### Calculated degree of spin polarisation near the Fermi level and mean nearest-neighbour distance of crystals that contain cobalt

Listed below are the degree of spin polarisation near the Fermi level and mean nearest-neighbour distance of 14 crystals that contain cobalt. All values were obtained from LDA calculations in VASP.

```
crystal                degree of spin polarisation (%)  mean nearest-neighbour distance (Å)
CoNiSi (half-Heusler)                            39.99                               2.2678
AlInCo4 (P-6m2)                                  59.42                               2.3586
Fe3Co3Si2 (R3m)                                  35.99                               2.3657
MnFeCoSi (F-43m)                                 35.73                               2.3753
Co2Ni (CdI2 type)                                59.14                               2.4003
Co3Cu2 (Immm)                                    65.39                               2.4124
Co2SiGe (P4/mmm)                                 35.79                               2.4209
Fe3CoNiPt (P4mm)                                 60.30                               2.4251
Co2Pd (CdI2 type)                                55.18                               2.4310
Co3Pd (Pmm2)                                     61.08                               2.4457
Co2Ru (Amm2)                                      8.03                               2.4491
FeCoNiPt (P4mm)                                  63.94                               2.4716
CoNiGe2 (P4/mmm)                                 17.61                               2.4811
CdCo (P6/mmm)                                    55.16                               2.5537
```

Co3Cu2 has the highest degree of spin polarisation near the Fermi level of all entries, 65.39 %, while Co2Ru has the lowest degree of spin polarisation near the Fermi level, 8.03 %. The mean nearest-neighbour distance and the degree of spin polarisation near the Fermi level show no systematic relation here.